### Table of mean nearest-neighbour distances for crystals of space group R-3m

We calculated the mean nearest-neighbour distances of 8 crystals of space group R-3m with PET-OMat-S, using UPET. The results are listed below. The mean atomic mass is not a calculated result. It follows directly from the formula.

```
crystal,mean nearest-neighbour distance (Å),mean atomic mass (u)
Mn2InNi4Sb,2.5910,72.65
TiCrN2,2.0831,31.97
ZrV4N5,2.0871,36.50
Cu2SeS,2.4702,59.53
Fe5Co3Pt2,2.4545,84.62
Cs2O,2.8903,93.94
Al2Cu5Rh,2.4897,59.33
Cu3Pb,2.6350,99.46
```

Crystals with a larger mean nearest-neighbour distance mostly have a higher mean atomic mass as well. The tendency does not hold for Al2Cu5Rh and Fe5Co3Pt2. Although Al2Cu5Rh has a larger mean nearest-neighbour distance (2.4897 Å against 2.4545 Å), its mean atomic mass of 59.33 u is lower than the 84.62 u of Fe5Co3Pt2.